We calculated the work function and density of states near the Fermi level of 7 films with (110) faces with RPBE, using VASP, and collect the results here. Structure relaxation had been done separately, with PBEsol.

```
crystal       crystal structure    film  work function (eV)  DOS within 0.2 eV of the Fermi level (states/eV per atom)
ZnNi(110)                P4/mmm  11.3 Å                4.36                                                       0.39
ScAl(110)             CsCl type  16.6 Å                3.62                                                       0.55
ScN(110)              rock salt   7.9 Å                2.96                                                       0.12
ZrTiS2(110)                P4mm   7.4 Å                2.98                                                       0.74
Fe(110)                     bcc   7.9 Å                4.65                                                       1.17
SrZn2Ag(110)             P4/mmm   4.9 Å                2.91                                                       0.57
Mg2CdAu(110)            Heusler   4.7 Å                3.76                                                       0.38
```

Sorting the crystals by work function does not put them in any recognizable order of density of states near the Fermi level. The crystals ScN(110) and ZrTiS2(110) have nearly the same work function, 2.96 eV and 2.98 eV, but clearly different values of density of states near the Fermi level, 0.12 states/eV per atom and 0.74 states/eV per atom.